### Computed values for crystals of space group Fmmm: bulk modulus, shear modulus, volume per atom and density

The table summarizes SevenNet-l3i5 results from SevenNet 0.13.0 for the bulk modulus, shear modulus, volume per atom and density of 13 crystals of space group Fmmm.

<table>
<tr><th>crystal</th><th>bulk modulus (GPa)</th><th>shear modulus (GPa)</th><th>volume per atom (Å³)</th><th>density (g/cm³)</th></tr>
<tr><td>Ca2ZnGe</td><td>39</td><td>18.46</td><td>23.9</td><td>3.78</td></tr>
<tr><td>Ti2VSi6</td><td>139</td><td>38.30</td><td>13.7</td><td>4.25</td></tr>
<tr><td>Al2Cl3F3</td><td>73</td><td>46.23</td><td>17.6</td><td>2.56</td></tr>
<tr><td>HfTaSi</td><td>180</td><td>72.26</td><td>17.4</td><td>12.34</td></tr>
<tr><td>NbReB</td><td>315</td><td>85.33</td><td>12.7</td><td>12.65</td></tr>
<tr><td>Zr2Hf2Ni7Ge6</td><td>162</td><td>59.28</td><td>14.2</td><td>9.50</td></tr>
<tr><td>Ta3Mo2</td><td>213</td><td>31.29</td><td>17.3</td><td>14.12</td></tr>
<tr><td>Al6NiRh3IrRu</td><td>196</td><td>56.47</td><td>13.4</td><td>8.51</td></tr>
<tr><td>Si6GeSnO16</td><td>266</td><td>156.88</td><td>8.8</td><td>4.85</td></tr>
<tr><td>Fe2PdPt5</td><td>232</td><td>43.17</td><td>14.8</td><td>16.72</td></tr>
<tr><td>ThPt2Si2</td><td>154</td><td>43.43</td><td>18.1</td><td>12.42</td></tr>
<tr><td>TaW6</td><td>293</td><td>77.70</td><td>16.4</td><td>18.53</td></tr>
<tr><td>FePd2Pt</td><td>202</td><td>49.82</td><td>14.6</td><td>13.22</td></tr>
</table>

Among these crystals, TaW6 has the highest density at 18.53 g/cm³, while Al2Cl3F3 has the lowest at 2.56 g/cm³. Looking down the table, the crystals with a higher density mostly show a higher bulk modulus as well. Not every crystal follows this pattern. Compare ThPt2Si2 and Si6GeSnO16, whose density values are 12.42 g/cm³ and 4.85 g/cm³, respectively. Although the density of ThPt2Si2 is higher, its bulk modulus (154 GPa) is lower than that of Si6GeSnO16 (266 GPa). With a density of 12.65 g/cm³ for NbReB and 12.42 g/cm³ for ThPt2Si2, the two are almost alike in this respect, but their bulk modulus is quite different: 315 GPa against 154 GPa. On average, the density comes to 15.00 g/cm³ for the 3 crystals that contain tantalum and to 8.85 g/cm³ for the others.